**Results for crystals that contain silicon: elastic constant C44, density, elastic constant C12 and elastic constant C11**

Calculations with PBEsol in the unnamed code give the elastic constant C44, density, elastic constant C12 and elastic constant C11 for each of the 16 crystals that contain silicon in the table.

| crystal | C44 (GPa) | density (g/cm³) | C12 (GPa) | C11 (GPa) |
|---|---|---|---|---|
| SiGe9 (I-4m2) | 62.0 | 5.0 | 19.7 | 145.6 |
| Si4SnC5 (I-4m2) | 192.0 | 4.3 | 30.7 | 446.6 |
| SiGePb6O2 (P4/mmm) | 15.1 | 9.6 | 38.8 | 114.4 |
| Si4Ge (R-3m) | 54.1 | 3.0 | 50.0 | 176.5 |
| Cd2Si (antifluorite) | 18.5 | 6.5 | 52.5 | 84.5 |
| Sr3TaAl3Si2O14 (P321) | 60.0 | 4.6 | 65.0 | 154.5 |
| YNi2Si2 (I4/mmm) | 89.3 | 6.0 | 71.2 | 250.2 |
| MgHfSi (P6_3/mmc) | 75.0 | 7.4 | 84.2 | 164.7 |
| TiNiSi4 (R-3m) | 107.4 | 4.2 | 113.1 | 229.0 |
| NbPdSi (P-62m) | 130.1 | 8.5 | 140.7 | 343.9 |
| Mo3Si (Pm-3n) | 119.8 | 9.1 | 151.5 | 502.0 |
| PdSi (NiAs type) | 83.8 | 7.3 | 164.2 | 180.5 |
| NiMoSi (half-Heusler) | 46.2 | 7.1 | 167.7 | 256.5 |
| TaSiC2 (R-3m) | 140.3 | 10.0 | 171.6 | 599.2 |
| ZnNi2Si (Heusler) | 94.8 | 7.9 | 186.9 | 223.1 |
| FeCoRuSi (F-43m) | 125.3 | 8.7 | 198.0 | 344.6 |

There is a general trend in the table. When the elastic constant C44 is higher, the elastic constant C11 is in most cases higher as well. Compare MgHfSi with NiMoSi: the elastic constant C44 is higher for MgHfSi (75.0 GPa) than for NiMoSi (46.2 GPa), while the elastic constant C11 of MgHfSi (164.7 GPa) is lower than that of NiMoSi (256.5 GPa). This is an exception to the tendency. Among the crystals, 3 contain germanium. Their mean elastic constant C11 is 145.5 GPa, while the other crystals have a mean of 290.7 GPa.